Crystals that contain boron: lattice thermal conductivity at 300 K and minimum direct gap

This page collects calculated lattice thermal conductivity at 300 K and minimum direct gap for 7 crystals that contain boron. The calculations used PBEsol as implemented in GPAW 26.7.0.

<table>
<tr><th>crystal</th><th>structure</th><th>lattice thermal conductivity at 300 K (W/(m K))</th><th>minimum direct gap (eV)</th></tr>
<tr><td>B3AsN2</td><td>I-4m2</td><td>114</td><td>0.83</td></tr>
<tr><td>Al2BAs3</td><td>Imm2</td><td>51</td><td>0.90</td></tr>
<tr><td>B6O</td><td>R-3m</td><td>239</td><td>1.84</td></tr>
<tr><td>B6P</td><td>R-3m</td><td>200</td><td>2.42</td></tr>
<tr><td>AlBAs2</td><td>R3m</td><td>56</td><td>0.53</td></tr>
<tr><td>Ga2BAs3</td><td>I-4m2</td><td>27</td><td>0.52</td></tr>
<tr><td>B2SbP</td><td>P-4m2</td><td>191</td><td>0.66</td></tr>
</table>

At the two ends of the minimum direct gap range are B6P, with 2.42 eV, and Ga2BAs3, with 0.52 eV. The minimum direct gap and the lattice thermal conductivity at 300 K tend to rise together: where the minimum direct gap is larger, the lattice thermal conductivity at 300 K is usually higher. Al2BAs3 goes against this tendency. Its minimum direct gap is larger than that of B2SbP (0.90 eV against 0.66 eV), yet its lattice thermal conductivity at 300 K is lower (51 W/(m K) against 191 W/(m K)). Averaged over the 4 crystals that contain arsenic, the minimum direct gap is 0.70 eV. For the rest it is 1.64 eV.